## Crystals of three elements: density of states near the Fermi level, minimum optical phonon frequency and volume per atom

For 9 crystals of three elements, we collect here the density of states near the Fermi level, minimum optical phonon frequency and volume per atom as obtained from r2SCAN calculations carried out in the unnamed code.

```
crystal            DOS within 0.2 eV of the Fermi level (states/eV per atom)  min. optical phonon at Γ (cm⁻¹)  volume per atom (Å³)
ScTaC2 (R-3m)                                                          0.125                            175.0                 11.69
ZrVN (P4/nmm)                                                          0.384                            174.5                 12.75
TiVSi2 (Pmmm)                                                          0.643                             89.9                 13.54
Ti2AlGa (Pmmm)                                                         0.708                            153.9                 15.73
Ti3TaGe2 (I4mm)                                                        0.696                            107.3                 16.14
LiAuGe (P6_3/mmc)                                                      0.275                            −32.6                 16.61
Cu2PdSn (P-6m2)                                                        0.437                             76.6                 16.74
CaLiPb (P-6m2)                                                         0.368                             50.2                 25.80
ThBiSe (P4/nmm)                                                        0.418                             53.2                 28.36
```

The highest minimum optical phonon frequency in the table belongs to ScTaC2 (175.0 cm⁻¹), and the lowest to LiAuGe (−32.6 cm⁻¹). The minimum optical phonon frequency and the volume per atom broadly move in opposite directions: where the minimum optical phonon frequency is higher, the volume per atom is usually smaller. An example of an exception is provided by ThBiSe and LiAuGe. The minimum optical phonon frequency is higher for ThBiSe (53.2 cm⁻¹) than for LiAuGe (−32.6 cm⁻¹), but the volume per atom is larger for ThBiSe, at 28.36 Å³ against 16.61 Å³.

The table reports imaginary phonon frequencies as negative numbers. Wherever such a value appears, the structure is not stable in the form that was computed.